## Formation energy, maximum zone-centre phonon frequency without LO shift and band gap of crystals that contain cadmium

This table gives formation energy, maximum zone-centre phonon frequency without LO shift and band gap for 10 crystals that contain cadmium. The values are not measured. They were calculated with r2SCAN, using the unnamed code.

| crystal | structure | formation energy (eV/atom) | max. phonon at Γ, no LO shift (cm⁻¹) | band gap (eV) |
|---|---|---|---|---|
| CdHg2Te2Se | P3m1 | -0.353 | 157.2 | 0.000 |
| CdSnS2 | P4/mmm | -0.549 | 189.4 | 0.000 |
| Cd4Ni | I4/mmm | 0.137 | 193.4 | 0.000 |
| TlCd2AgSe4 | I-42m | -0.500 | 186.1 | 0.174 |
| MgCd3Te2Se2 | P3m1 | -0.772 | 271.4 | 0.990 |
| Cd5Se4S | R3m | -0.770 | 275.6 | 1.053 |
| AlCd2AgSe4 | I-42m | -0.754 | 347.1 | 1.304 |
| AlInCdO4 | R3m | -2.123 | 689.2 | 1.562 |
| MgCdTe2 | P3m1 | -0.811 | 245.9 | 1.845 |
| CdZnS2 | P-4m2 | -0.893 | 308.2 | 1.927 |

In general, the formation energy is lower where the maximum zone-centre phonon frequency without LO shift is higher, although there are exceptions. AlCd2AgSe4 and MgCdTe2 do not follow this tendency. AlCd2AgSe4 has the higher maximum zone-centre phonon frequency without LO shift (347.1 cm⁻¹ against 245.9 cm⁻¹), but its formation energy is higher (-0.754 eV/atom against -0.811 eV/atom). The highest maximum zone-centre phonon frequency without LO shift in the table belongs to AlInCdO4 (689.2 cm⁻¹), and the lowest to CdHg2Te2Se (157.2 cm⁻¹).